### Computed density and mean nearest-neighbour distance for crystals that contain gallium

For 12 crystals that contain gallium, the density and mean nearest-neighbour distance were obtained from PBEsol calculations in the unnamed code and are collected in the following table. Unlike the other columns, the mean atomic mass is determined by the composition alone and was not calculated.

| crystal | structure | density (g/cm³) | mean nearest-neighbour distance (Å) | mean atomic mass (u) |
|---|---|---|---|---|
| AlGa3InBP6 | P1 | 3.9 | 2.2119 | 45.6 |
| GaSbN2 | P3m1 | 5.8 | 2.0180 | 54.9 |
| Mn2GaCo4Pb | R-3m | 10.4 | 2.4152 | 77.8 |
| NbGaO4 | P-4m2 | 6.2 | 1.9251 | 37.8 |
| Al2GaInB2Sb6 | C2 | 5.3 | 2.5109 | 82.6 |
| ScGa5N6 | R3 | 5.6 | 1.9566 | 39.8 |
| AlGa2In3Sb6 | C2 | 5.4 | 2.7055 | 103.5 |
| Ga3InN4 | P6_3mc | 6.4 | 1.9743 | 47.5 |
| Ga2In2As3P | R3m | 5.2 | 2.4871 | 78.1 |
| Rb4TaGaF12 | P-3m1 | 4.3 | 2.0975 | 45.6 |
| GaCuSe2 | P-4m2 | 5.6 | 2.3894 | 72.8 |
| AlGaCuSe4 | I-4 | 5.0 | 2.3814 | 68.0 |

A tendency for the mean nearest-neighbour distance to be larger in crystals whose mean atomic mass is higher can be seen in the table. This tendency does not hold for GaSbN2 and AlGa3InBP6. Although GaSbN2 has the higher mean atomic mass of the two (54.9 u against 45.6 u), its mean nearest-neighbour distance, 2.0180 Å, is smaller than that of AlGa3InBP6, 2.2119 Å. The mean nearest-neighbour distance ranges from 1.9251 Å for NbGaO4 to 2.7055 Å for AlGa2In3Sb6.